## Calculated density and volume per atom for crystals of space group F-43m

The table lists density and volume per atom for 10 crystals of space group F-43m, calculated with MACE-MPA-0 in MACE. The mean atomic mass is not a result of the calculations, but follows directly from the chemical formula.

| crystal | density (g/cm³) | mean atomic mass (u) | volume per atom (Å³) |
|---|---|---|---|
| NbCo4W | 11.47 | 85 | 12.4 |
| Al4FeHgSe8 | 5.23 | 71 | 22.6 |
| CsRbKScH6 | 2.57 | 31 | 19.9 |
| YTaZnRe | 12.15 | 130 | 17.8 |
| TiCo4Mo | 8.57 | 63 | 12.3 |
| TiAlCoRu | 7.30 | 59 | 13.4 |
| ZnCuRh4O8 | 6.90 | 48 | 11.5 |
| Rb8GeSnS8 | 3.08 | 63 | 33.9 |
| KSrNbPO6 | 5.04 | 35 | 11.4 |
| Be4TeSe7 | 4.01 | 60 | 24.7 |

The density ranges from 2.57 g/cm³ for CsRbKScH6 to 12.15 g/cm³ for YTaZnRe. As a rule, though not without exceptions, the density is higher for crystals whose mean atomic mass is higher. The comparison of Rb8GeSnS8 with ZnCuRh4O8 runs against the tendency: the mean atomic mass of Rb8GeSnS8 is higher (63 u against 48 u), whereas its density is lower (3.08 g/cm³ against 6.90 g/cm³). The lower density of Rb8GeSnS8 compared with ZnCuRh4O8 comes entirely from the space its atoms occupy. Its volume per atom is 33.9 Å³, while that of ZnCuRh4O8 is 11.5 Å³, and this difference is large enough to offset the heavier atoms of Rb8GeSnS8.